## Work function and density of states near the Fermi level of films with (100) faces that contain silicon

Listed below are the work function and density of states near the Fermi level of 6 films with (100) faces that contain silicon. All values were obtained from PBE calculations in Quantum ESPRESSO.

| crystal | crystal structure | film | work function (eV) | DOS within 0.2 eV of the Fermi level (states/eV per atom) |
|---|---|---|---|---|
| WSiGe(100) | I4mm | 8.2 Å | 4.8 | 0.556 |
| W2MoSi6(100) | C2/m | 17.8 Å | 4.7 | 0.254 |
| TiSi(100) | Cmmm | 7.3 Å | 3.9 | 0.724 |
| Ti2SiGe(100) | C2/m | 11.1 Å | 3.7 | 0.603 |
| SrSi(100) | Cmcm | 7.2 Å | 3.3 | 0.765 |
| VReSi4(100) | C2/m | 11.6 Å | 4.5 | 0.558 |

With 0.765 states/eV per atom, the density of states near the Fermi level of SrSi(100) is the highest in the set. With 0.254 states/eV per atom, that of W2MoSi6(100) is the lowest. A higher density of states near the Fermi level is mostly accompanied by a smaller work function in this table. An exception is WSiGe(100): its density of states near the Fermi level is higher than that of W2MoSi6(100) (0.556 states/eV per atom against 0.254 states/eV per atom), yet its work function is larger (4.8 eV against 4.7 eV).